The mean nearest-neighbour distance, surface energy, density of states near the Fermi level and work function of films that contain carbon

This section collects the mean nearest-neighbour distance, surface energy, density of states near the Fermi level and work function of 13 films that contain carbon. Every value was obtained from r2SCAN calculations carried out in the unnamed plane-wave code.

| crystal | crystal structure | film | mean nearest-neighbour distance (Å) | surface energy (J/m²) | DOS within 0.2 eV of the Fermi level (states/eV per atom) | work function (eV) |
|---|---|---|---|---|---|---|
| Ta2C(10-10) | CdI2 type | 13.4 Å | 2.1591 | 3.91 | 0.55 | 3.689 |
| WMo2C3(11-20) | P-6m2 | 5.8 Å | 2.0879 | 3.70 | 0.53 | 4.414 |
| ZrTaC2(010) | C2/m | 6.4 Å | 2.1298 | 3.43 | 0.51 | 3.621 |
| ZrHfC2(11-20) | P-6m2 | 6.7 Å | 2.0943 | 3.34 | 0.45 | 3.598 |
| TiCrC2(11-20) | R-3m | 4.4 Å | 1.9768 | 3.12 | 0.52 | 4.321 |
| Ti4CO(110) | I4_1md | 4.9 Å | 2.0274 | 2.71 | 1.13 | 3.335 |
| ZrV2CN2(11-20) | P3m1 | 7.6 Å | 1.9605 | 2.26 | 0.44 | 3.298 |
| Zr2SiC(010) | Pmc2_1 | 15.1 Å | 2.3544 | 2.10 | 0.37 | 3.865 |
| Hf2TiCN2(010) | Imm2 | 4.5 Å | 2.1569 | 1.78 | 0.46 | 2.412 |
| Ti5WC6(100) | C2/m | 19.2 Å | 2.1268 | 1.77 | 0.24 | 4.052 |
| Ti3MoSi2C6(100) | C2 | 9.7 Å | 1.8998 | 1.56 | 0.23 | 3.903 |
| NbC(001) | rock salt | 6.7 Å | 2.1676 | 1.55 | 0.37 | 3.473 |
| Si3SnC2(11-20) | P3m1 | 7.0 Å | 1.9480 | 0.81 | 0.15 | 4.428 |

In these crystals, a higher surface energy generally goes along with a higher density of states near the Fermi level. A counterexample is provided by ZrTaC2(010), whose surface energy of 3.43 J/m² is higher than the 2.71 J/m² of Ti4CO(110), while its density of states near the Fermi level of 0.51 states/eV per atom is lower than that of Ti4CO(110), which is 1.13 states/eV per atom. Taking the 3 crystals that contain silicon as one group, their mean density of states near the Fermi level comes to 0.25 states/eV per atom, against 0.52 states/eV per atom for all other crystals in the table.